Calculated band gap and electronic permittivity of crystals that contain germanium

For this part of the work we calculated the band gap and electronic permittivity of 12 crystals that contain germanium, using r2SCAN as implemented in the unnamed code, and the results are collected in the table below. All calculations start from structures that had previously been relaxed with PBE. The mean atomic mass depends only on the formula, so it is not an outcome of the calculations.

```
crystal          band gap (eV)  mean atomic mass (u)  electronic relative permittivity
Si5GeN8 (Pm)             4.447                  23.2                               4.2
Si2GeN4 (Pm)             4.009                  26.4                               4.3
Si3Ge3N8 (P-6)           3.478                  29.6                               4.4
SiGe5N8 (Pm)             2.706                  35.9                               4.7
ZrSi4GeN8 (Pm)           3.137                  27.7                               4.8
Ge3N4 (P31c)             2.396                  39.1                               4.9
HfGe5N8 (Pm)             1.948                  46.7                               5.2
Hf3Ge3N8 (P-6)           1.899                  61.8                               5.4
Si3Ge3N8 (Imm2)          2.568                  29.6                               5.7
Ge2SiN4 (R3m)            2.357                  32.8                               6.0
Hf3Ge3N8 (R3)            1.480                  61.8                               6.2
SiGe4SnN8 (R3m)          1.823                  39.2                               6.5
```

The highest electronic permittivity in the table belongs to SiGe4SnN8 (6.5), and the lowest to Si5GeN8 (4.2). As the electronic permittivity becomes higher, the band gap generally becomes smaller, though a few crystals may depart from this pattern. This tendency does not hold everywhere. Si3Ge3N8 (Imm2) has a higher electronic permittivity than HfGe5N8 (5.7 against 5.2), yet its band gap of 2.568 eV is larger than the 1.948 eV of HfGe5N8. Another pair that departs from the tendency is Ge2SiN4 and Hf3Ge3N8 (P-6). Although the electronic permittivity of Ge2SiN4 is higher, at 6.0 compared with 5.4, its band gap is larger, with 2.357 eV against 1.899 eV for Hf3Ge3N8 (P-6).